### Crystals of three elements: minimum optical phonon frequency, density of states near the Fermi level and density

We calculated minimum optical phonon frequency, density of states near the Fermi level and density for 9 crystals of three elements. The runs used LDA in the unnamed plane-wave code. Results are in the table.

```
crystal           min. optical phonon at Γ (cm⁻¹)  DOS within 0.2 eV of the Fermi level (states/eV per atom)  density (g/cm³)
TaNbN2 (Imm2)                               239.7                                                        0.1            11.98
YTaC2 (R-3m)                                148.1                                                        0.2             9.69
NiPdSi2 (P2_1/m)                            131.1                                                        0.3             7.10
Ta2Nb4C3 (C2/m)                             113.7                                                        0.4            10.51
TiTa3C3 (R3m)                                72.5                                                        0.5            12.82
TiTaSi2 (Cmmm)                               30.4                                                        0.5             8.13
Ta4Ge3C (P-43m)                             -68.0                                                        0.6             9.76
Ru2AsSe (Pmm2)                               54.0                                                        0.6             9.33
TaVC2 (P6_3mc)                               96.5                                                        0.6             9.07
```

The trend is negative. Crystals whose minimum optical phonon frequency is higher usually show a lower density of states near the Fermi level. The trend fails for TaVC2 and TiTaSi2. Of the two, TaVC2 has the higher minimum optical phonon frequency, at 96.5 cm⁻¹ against 30.4 cm⁻¹. Yet its density of states near the Fermi level of 0.6 states/eV per atom is higher than the 0.5 states/eV per atom of TiTaSi2.

Negative frequencies in the table are imaginary frequencies. They show that the structure is not stable in this form.